Below are mean nearest-neighbour distance and net spin moment per atom for 13 crystals that contain cobalt. All numbers come from PBEsol calculations run in VASP.

```
crystal,structure,mean nearest-neighbour distance (Å),net moment per atom (μB)
Co3Ag,P-6m2,2.45,1.20
Co2Ni,P4/nmm,2.44,1.29
Fe2Co3Pt,Cmmm,2.41,1.82
Cs2InCoF6,Fm-3m,2.28,0.22
CoCu8,I4/mmm,2.50,0.12
Na2CoNiO4,P-3m1,2.04,0.13
CoCuW6,Pm-3,2.50,0.15
Ga2FeCo,P4/mmm,2.46,0.09
TiCo4W,Pmma,2.43,0.21
Co3Ir,P3m1,2.47,1.24
Al3CoPt4,P3m1,2.53,0.14
Co2Pd4Si3,Amm2,2.34,0.08
ZrCo6NiGe5,P-6m2,2.42,0.05
```

The net spin moment per atom and the mean nearest-neighbour distance do not follow each other in any clear way here.